**Results for point defects in crystals that contain fluorine: substitution energy, change in volume per atom, maximum gap near the Fermi level and maximum atomic spin moment**

This table gives calculated values of the substitution energy, change in volume per atom, maximum gap near the Fermi level and maximum atomic spin moment for 8 point defects in crystals that contain fluorine. The calculations used PBE and were carried out in the unnamed code.

| crystal | crystal structure | defect | substitution energy (eV) | change in volume (%) | max. gap near the Fermi level (eV) | max. spin moment of an atom (μB) |
|---|---|---|---|---|---|---|
| LiF | rock salt | O-doped, cell of 54 atoms | 4.61 | 0.5 | 7.2 | 0.7 |
| KAlF4 | I-4m2 | Pb-doped, cell of 48 atoms | 4.50 | 1.4 | 5.3 | 0.3 |
| BeF2 | P3_121 | Al-doped, cell of 27 atoms | 2.44 | 6.3 | 5.3 | 0.1 |
| Cs3AlF6 | Fm-3m | O-doped, cell of 40 atoms | 4.19 | 0.5 | 4.6 | 0.7 |
| Ca3PbF8 | P4/mmm | Au-doped, cell of 48 atoms | 5.60 | -1.3 | 3.5 | 0.6 |
| BaIF | P4/nmm | S-doped, cell of 24 atoms | 2.16 | -2.1 | 3.4 | 0.8 |
| KZnF3 | cubic perovskite | Cu-doped, cell of 40 atoms | 2.61 | -0.3 | 2.4 | 0.7 |
| ZrSeF2 | P4/mmm | Nb-doped, cell of 32 atoms | 3.04 | -0.7 | 0.3 | 0.5 |

In general, the change in volume per atom tends to be larger where the maximum gap near the Fermi level is larger. Au-doped Ca3PbF8 and Cu-doped KZnF3 do not follow the tendency. The maximum gap near the Fermi level is 3.5 eV for Au-doped Ca3PbF8 and 2.4 eV for Cu-doped KZnF3, so larger for Au-doped Ca3PbF8, while the change in volume per atom of Au-doped Ca3PbF8 (-1.3 %) is smaller than that of Cu-doped KZnF3 (-0.3 %). The largest maximum gap near the Fermi level in the table belongs to O-doped LiF, with 7.2 eV. The smallest maximum gap near the Fermi level is that of Nb-doped ZrSeF2, with 0.3 eV. Energies are given for neutral defects, with the pure elements serving as the reference for atoms added or removed.